**Computed distance to the site's neighbours and change in volume per atom of boron-doped crystals**

For 13 boron-doped crystals, we calculated distance to the site's neighbours and change in volume per atom with PET-OMat-S as implemented in UPET 0.3.1, and the results are collected below.

```
crystal,crystal structure,defect,mean distance to neighbours (Å),change in volume (%)
HfSi2SnO8,I-4m2,"B-doped, cell of 36 atoms",1.52,-1.15
GaN,zinc blende,"B-doped, cell of 32 atoms",1.66,-3.77
Si3GeO8,C2/m,"B-doped, cell of 36 atoms",1.96,1.52
Si3GeC2,C222_1,"B-doped, cell of 24 atoms",2.00,1.53
MgZnO2,Amm2,"B-doped, cell of 24 atoms",2.01,2.33
Si5Ge,Pmma,"B-doped, cell of 48 atoms",2.11,-1.71
Si2Ge,C2/m,"B-doped, cell of 24 atoms",2.12,-3.54
Ge,P6_3/mmc,"B-doped, cell of 48 atoms",2.16,-2.43
Si3Ge5,R3m,"B-doped, cell of 32 atoms",2.18,-2.64
MoN,P6_3mc,"B-doped, cell of 32 atoms",2.19,0.76
Si7Ge,R-3m,"B-doped, cell of 32 atoms",2.24,-2.15
TiNbC2,R-3m,"B-doped, cell of 28 atoms",2.25,0.61
Hf4C3N,R-3m,"B-doped, cell of 32 atoms",2.34,0.71
```

Knowing the change in volume per atom of a crystal here tells you little about its distance to the site's neighbours. Looking at the distance to the site's neighbours, B-doped Hf4C3N sits at the top with 2.34 Å, while B-doped HfSi2SnO8 is at the bottom with 1.52 Å. The 3 crystals that contain oxygen have a mean distance to the site's neighbours of 1.83 Å, and the others one of 2.12 Å.